Calculations with PBEsol in VASP give the formation energy, mean nearest-neighbour distance and net spin moment per atom of 9 crystals that contain lutetium. The table collects the results.

\begin{tabular}{lrrr}
\hline
crystal & formation energy (eV/atom) & mean nearest-neighbour distance (Å) & net moment per atom (μB) \\
\hline
Ce2LuYO6 (P3m1) & -3.485 & 2.27 & 0.20 \\
CaLu2FeO6 (R-3) & -2.814 & 1.98 & 0.20 \\
LuTiAl2O6 (P4/mmm) & -2.782 & 1.95 & 0.10 \\
Lu2AlFeO6 (I4/m) & -2.757 & 1.94 & 0.31 \\
Ba2LuRuO6 (Fm-3m) & -2.587 & 2.17 & 0.29 \\
Sr2LuFeO6 (Fm-3m) & -2.576 & 2.06 & 0.30 \\
LuNi5 (P6/mmm) & -0.321 & 2.44 & 0.22 \\
LuMn2 (cubic Laves) & -0.011 & 2.62 & 0.17 \\
LuVIn (Fmm2) & 0.015 & 2.89 & 0.00 \\
\hline
\end{tabular}

The mean nearest-neighbour distance spans a range from 1.94 Å for Lu2AlFeO6 to 2.89 Å for LuVIn. The formation energy and the mean nearest-neighbour distance tend to rise together. Where the formation energy is higher, the mean nearest-neighbour distance is mostly larger too. Not every pair follows this. Lu2AlFeO6 has a formation energy of -2.757 eV/atom, and Ce2LuYO6 one of -3.485 eV/atom. The mean nearest-neighbour distance of Lu2AlFeO6 is smaller, however, at 1.94 Å compared with 2.27 Å.